Crystals of space group R-3m: calculated volumes per atom

This table holds calculated values, not measured ones: the volumes per atom of 11 crystals of space group R-3m, obtained with PBEsol in VASP 6.6.1. Unlike the other columns, the mean atomic mass follows from the formula alone.

```
crystal  volume per atom (Å³)  mean atomic mass (u)
Na2Cl                   28.58                    27
In                      26.61                   115
KLuS2                   24.03                    70
Sc                      23.66                    45
SiGe                    21.32                    50
Ta                      18.10                   181
TiO2                    14.13                    27
PdRh                    13.98                   105
CuPt                    13.42                   129
Cu                      11.41                    64
Mn                      10.37                    55
```

If I sort the crystals by volume per atom, the mean atomic masses show no clear pattern along the list. In volume per atom, TiO2 and PdRh are nearly twins (14.13 Å³ and 13.98 Å³). In mean atomic mass they are not, with 27 u for TiO2 and 105 u for PdRh.